### Work function and maximum atomic spin moment for single layers

Listed below are 8 single layers with their work function and maximum atomic spin moment, all calculated with PBE in SIESTA. Structures used here were relaxed beforehand with PBEsol.

```
crystal	work function (eV)	max. spin moment of an atom (μB)
CrRuCl6	5.8	2.8
Hf3VS8	5.8	1.1
Zr3VS8	5.7	1.1
VClO	5.1	1.9
CrTe2	5.1	2.9
NiPd5Br2	4.8	1.2
CoPd5Br2	4.8	2.3
VPd5Br2	4.6	1.2
```

The 3 crystals that contain palladium have a mean work function of 4.7 eV, the others one of 5.5 eV. Here, maximum atomic spin moment and work function show no consistent connection.